Using Quantum ESPRESSO with AM05, I obtained elastic constant C11, volume per atom, density and elastic constant C44 for 9 elemental crystals. These are listed in the table.

```
crystal  structure  C11 (GPa)  volume per atom (Å³)  density (g/cm³)  C44 (GPa)
Mn             fcc        433                 10.29             8.86      198.3
Ni             fcc        330                 10.30             9.46      159.7
Cu             bcc        166                 11.27             9.37      124.3
Rh             fcc        476                 13.48            12.68      218.7
Ir             fcc        656                 13.97            22.85      288.1
Pd             fcc        248                 14.57            12.13       82.0
Mo             bcc        503                 15.29            10.42      110.4
Ag             bcc        109                 16.75            10.69       70.1
Te          P3_121         49                 32.22             6.58       44.8
```

The largest value of elastic constant C11 in this set, 656 GPa, is that of Ir. The smallest, 49 GPa, is that of Te. On the whole, a higher elastic constant C44 goes with a higher elastic constant C11 in this table. An exception is Mn: its elastic constant C44 (198.3 GPa) is higher than that of Mo (110.4 GPa), yet its elastic constant C11 (433 GPa) is lower than that of Mo (503 GPa).